Formation energy, Poisson's ratio and bulk modulus computed for crystals that contain selenium

For this table I ran SevenNet with SevenNet-l3i5+D3(BJ) on 15 crystals that contain selenium and took their formation energy, Poisson's ratio and bulk modulus from the output. The mean atomic mass I list is simply worked out from the formula of each crystal.

| crystal | structure | formation energy (eV/atom) | mean atomic mass (u) | Poisson's ratio | bulk modulus (GPa) |
|---|---|---|---|---|---|
| Bi2Sb2Te5Se | Pm | -0.2182 | 137.85 | 0.3119 | 36 |
| BiSbTeSe2 | R-3m | -0.2664 | 123.26 | 0.2902 | 32 |
| GaCu2BSe4 | I-4 | -0.2696 | 65.44 | 0.3440 | 70 |
| BeCd3Te2Se2 | P3m1 | -0.4008 | 94.92 | 0.3749 | 47 |
| InCdAgSe3 | Cm | -0.4136 | 95.34 | 0.3948 | 49 |
| PtSnSe2S2 | Pm | -0.4253 | 89.31 | 0.2892 | 44 |
| ZnCu2SnSeS3 | C2 | -0.4819 | 60.79 | 0.3679 | 71 |
| Sn3SeS5 | P3m1 | -0.5063 | 66.16 | 0.2738 | 35 |
| WMo3Te2Se4S2 | Pm | -0.6087 | 92.24 | 0.3458 | 50 |
| Li2CdGeSe4 | I-42m | -0.7503 | 64.35 | 0.3615 | 39 |
| Na3AsSe3 | R3c | -0.8320 | 54.40 | 0.3210 | 25 |
| Li2Ga2Se3S | C2 | -0.9633 | 52.79 | 0.3218 | 40 |
| Hf2SnSe4S2 | Cm | -1.0940 | 95.08 | 0.2615 | 34 |
| Sc2AlGaSe6 | Cm | -1.1235 | 66.04 | 0.3309 | 52 |
| LaAgSeO | P3m1 | -1.6753 | 85.44 | 0.4160 | 65 |

I get the highest Poisson's ratio for LaAgSeO (0.4160) and the lowest Poisson's ratio for Hf2SnSe4S2 (0.2615). There is a loose tendency for crystals with a higher Poisson's ratio to have a higher bulk modulus too. One case that goes against this is BeCd3Te2Se2 and GaCu2BSe4: BeCd3Te2Se2 has the higher Poisson's ratio of the two (0.3749 against 0.3440), yet its bulk modulus of 47 GPa is lower than the 70 GPa of GaCu2BSe4. Li2CdGeSe4 and Sc2AlGaSe6 likewise do not fit. Although the Poisson's ratio of Li2CdGeSe4 is higher (0.3615 versus 0.3309), Li2CdGeSe4 has a bulk modulus of 39 GPa, which is lower than the 52 GPa I got for Sc2AlGaSe6. The 3 crystals that contain cadmium have a mean Poisson's ratio of 0.3771. For the others it is 0.3228.